Calculated maximum shift of a host atom and defect formation energy of cadmium interstitials

The maximum shift of a host atom and defect formation energy of 9 cadmium interstitials were calculated with SevenNet-0 in SevenNet, and the results are collected in the following table.

```
crystal     crystal structure                             defect  max. shift of a host atom (Å)  defect formation energy (eV)
Cd3TeSeS                 P3m1  Cd interstitial, cell of 25 atoms                           0.25                         0.923
Cd2SeS                   R-3m  Cd interstitial, cell of 29 atoms                           0.48                         1.520
Cd5HgSe5S                  R3  Cd interstitial, cell of 25 atoms                           2.63                         0.824
CdO               zinc blende  Cd interstitial, cell of 33 atoms                           0.24                         3.495
Cd6TeSe3S2                 Pm  Cd interstitial, cell of 25 atoms                           0.40                         1.013
In2CdSe4                  I-4  Cd interstitial, cell of 36 atoms                           0.27                        -0.721
Cd2SnO4                  Pbam  Cd interstitial, cell of 29 atoms                           0.33                         2.897
Mg2CdO3                 I-4m2  Cd interstitial, cell of 31 atoms                           1.23                         3.289
Cd3SeS2                  P3m1  Cd interstitial, cell of 25 atoms                           0.38                         1.248
```

No clear connection between the defect formation energy and the maximum shift of a host atom can be read from these values. The defect formation energy is highest for the Cd interstitial in CdO, at 3.495 eV, and lowest for the Cd interstitial in In2CdSe4, at -0.721 eV.

We treat the defects as neutral and take their energies for atoms exchanged with the pure elements.